VASP was used to compute the maximum atomic spin moments of 9 crystals that contain chromium with PBE. The table collects the results. Before these calculations, the structures had been relaxed with PBEsol. The mean atomic mass is simply worked out from the chemical formula, not from the calculations.

```
crystal   structure  max. spin moment of an atom (μB)  mean atomic mass (u)
CrMoSi2        P2_1                             1.060                 51.03
Cr4C3N        Pm-3m                             1.577                 32.25
CaMgCrO4       I4mm                             1.686                 25.77
CrO2       P4_2/mnm                             2.105                 28.00
Ti2CrN3        Immm                             2.112                 31.63
TiCrN2       P4/nmm                             2.365                 31.97
Cr2CuO4      spinel                             2.585                 33.08
CrF3           R-3c                             2.838                 27.25
Mn3Zn4Cr     P4/mmm                             2.901                 59.79
```

- In this set, the maximum atomic spin moment does not track the mean atomic mass. The two seem unrelated.
- Mn3Zn4Cr has the largest maximum atomic spin moment in the table, at 2.901 μB. CrMoSi2 has the smallest, at 1.060 μB.
- By mean atomic mass, Cr4C3N and TiCrN2 are almost twins, at 32.25 u and 31.97 u. By maximum atomic spin moment they are not. It is 1.577 μB for Cr4C3N and 2.365 μB for TiCrN2.